**Values of defect formation energy and maximum gap near the Fermi level for a set of scandium vacancies**

Here we have 19 scandium vacancies. For each one the table gives the defect formation energy and maximum gap near the Fermi level. These are calculated values, from PBE runs in VASP.

```
crystal    crystal structure                                      defect  defect formation energy (eV)  max. gap near the Fermi level (eV)
Sc2GeTe4               I-4m2  Sc vacancy (site 1 of 2), cell of 34 atoms                          3.53                                 0.5
ScAgS2                   R3m                Sc vacancy, cell of 27 atoms                          7.43                                 1.4
ScGaN2                  R-3m                Sc vacancy, cell of 27 atoms                          8.15                                 1.9
Sc2SeO2               I4/mmm                Sc vacancy, cell of 44 atoms                          8.20                                 1.5
Sc4GaInN6               C2/m  Sc vacancy (site 1 of 2), cell of 23 atoms                          8.59                                 1.4
Y2ScAlN4                 R3m  Sc vacancy (site 2 of 2), cell of 47 atoms                          8.66                                 0.3
Sc3InN4                 C2/m  Sc vacancy (site 1 of 4), cell of 31 atoms                          8.69                                 1.3
YSc3AlN5                 R3m  Sc vacancy (site 2 of 3), cell of 29 atoms                          8.95                                 0.6
Sc5InN6                 P2/m  Sc vacancy (site 1 of 3), cell of 23 atoms                          9.20                                 1.1
ScAlN2                  P3m1  Sc vacancy (site 4 of 4), cell of 47 atoms                          9.51                                 1.9
LaScAl2O6               Imm2                Sc vacancy, cell of 39 atoms                         11.25                                 3.6
Sc2ZnO4                  R3m  Sc vacancy (5-fold site), cell of 27 atoms                         11.82                                 3.1
ScAgO2              P6_3/mmc                Sc vacancy, cell of 31 atoms                         12.15                                 2.0
Sc2AlInO6                 R3  Sc vacancy (site 2 of 2), cell of 39 atoms                         12.45                                 3.2
LaSc2GaO6                 R3  Sc vacancy (site 2 of 2), cell of 39 atoms                         12.49                                 4.1
ScGaIn2O6                 R3                Sc vacancy, cell of 39 atoms                         13.02                                 1.7
ScInO3                   R32                Sc vacancy, cell of 39 atoms                         13.17                                 2.7
ScTaO4                  Cmmm                Sc vacancy, cell of 23 atoms                         13.76                                 2.4
Sc2TaNbO8                 P2  Sc vacancy (site 2 of 2), cell of 23 atoms                         13.94                                 3.4
```

A rough rule holds in this set. A higher defect formation energy tends to come with a larger maximum gap near the Fermi level. Treat it as a tendency only. Here is a case that breaks the rule. The Sc vacancy in Sc5InN6 has a defect formation energy of 9.20 eV, the Sc vacancy in ScGaN2 one of 8.15 eV. So the defect formation energy is higher for the Sc vacancy in Sc5InN6. Its maximum gap near the Fermi level is 1.1 eV, though, and that is smaller than 1.9 eV for the Sc vacancy in ScGaN2. Now group the crystals. Take the 10 that contain oxygen. Their maximum gap near the Fermi level averages 2.8 eV. For the rest, the average is 1.2 eV. Which crystal has the largest maximum gap near the Fermi level? It is the Sc vacancy in LaSc2GaO6, at 4.1 eV. The smallest belongs to the Sc vacancy in Y2ScAlN4, at 0.3 eV.